Calculated refractive index and band gap of crystals of three elements

This entry collects the refractive index and band gap of 14 crystals of three elements. The values are results of PBE calculations performed with Quantum ESPRESSO. All structures used here were first relaxed with PBEsol. The values of mean atomic mass are taken from the formula of each crystal and were not calculated. With PBE, calculated band gaps generally fall below those found by measurement.

```
crystal,mean atomic mass (u),long-wavelength refractive index,band gap (eV)
K2HF (P4/mmm),25,1.5,4.10
Cs2BrF (Heusler),91,1.7,4.97
K4Br3Cl (Im-3m),54,1.7,4.32
CsRbH2 (P4/mmm),55,1.7,2.09
Li3NbS4 (P-43m),30,1.8,2.83
Cs2TeCl6 (Fm-3m),67,1.8,2.63
CdAs2O6 (P-31m),40,2.0,2.22
ZrHfO4 (Cmmm),56,2.2,3.71
BaZrO3 (cubic perovskite),55,2.2,3.24
Tl3IBr2 (P-6m2),150,2.3,1.73
Sr2TeS (P4/mmm),84,2.3,1.82
SrTiO3 (I4/mcm),37,2.5,2.00
Al5AsP4 (I-4),33,2.9,1.55
ZrPtSi (half-Heusler),105,4.0,1.39
```

The values of refractive index lie between 1.5, found for K2HF, and 4.0, found for ZrPtSi. Crystals with a larger band gap tend, on the whole, to have a lower refractive index. Compare ZrHfO4 and CsRbH2: the band gap is larger for ZrHfO4 (3.71 eV against 2.09 eV), whereas the refractive index of ZrHfO4 is higher (2.2 against 1.7). This does not follow the tendency. A mean refractive index of 2.8 is found for the 3 crystals that contain zirconium, and one of 2.0 for all other crystals in the table.